## Table of calculated Young's modulus and transverse speed of sound: crystals that contain arsenic

This memo collects calculated Young's modulus and transverse speed of sound for 11 crystals that contain arsenic. The calculations were run with r2SCAN+D4 in the unnamed code.

| crystal | Young's modulus (GPa) | transverse speed of sound (km/s) |
|---|---|---|
| In3AsP2 (I-4m2) | 84 | 2.536 |
| BAs (zinc blende) | 316 | 5.146 |
| GaAs (zinc blende) | 119 | 3.007 |
| Al4AsP3 (Amm2) | 126 | 4.276 |
| AlAs (zinc blende) | 113 | 3.478 |
| GaInAs2 (P-4m2) | 93 | 2.576 |
| Ga4AsP3 (Amm2) | 138 | 3.522 |
| GaIn3BiAs3 (Amm2) | 64 | 2.018 |
| CaMg2As2 (P-3m1) | 100 | 3.480 |
| InAs (zinc blende) | 75 | 2.278 |
| GaIn3As4 (P-43m) | 83 | 2.415 |

The transverse speed of sound and the Young's modulus mostly move in the same direction. A crystal with a higher transverse speed of sound usually also has a higher Young's modulus. Comparing CaMg2As2 with GaAs shows an exception. The transverse speed of sound of CaMg2As2 is higher (3.480 km/s against 3.007 km/s), while its Young's modulus is lower (100 GPa against 119 GPa). Of the crystals in the table, BAs has the highest transverse speed of sound, at 5.146 km/s, and GaIn3BiAs3 has the lowest, at 2.018 km/s.